We consider here 6 crystals of space group P4mm, whose Poisson's ratio, elastic constant C33 and Young's modulus were computed with LDA in VASP and are listed in the table that follows.

\begin{tabular}{lrrr}
\hline
crystal & Poisson's ratio & C33 (GPa) & Young's modulus (GPa) \\
\hline
Nb2Cr2CN & 0.2626 & 565.31 & 448.37 \\
HfCrW2N2 & 0.2838 & 552.61 & 434.27 \\
FeCoNiPt & 0.2987 & 321.44 & 307.38 \\
Sr2HfTiO6 & 0.2632 & 259.98 & 246.31 \\
BaCaCl2F2 & 0.3151 & 90.96 & 69.75 \\
CsKHI & 0.3770 & 21.83 & 8.87 \\
\hline
\end{tabular}

The elastic constant C33 is highest for Nb2Cr2CN, with 565.31 GPa, and lowest for CsKHI, with 21.83 GPa. Ranking the crystals by elastic constant C33 gives precisely the ranking by Young's modulus, without a single exception.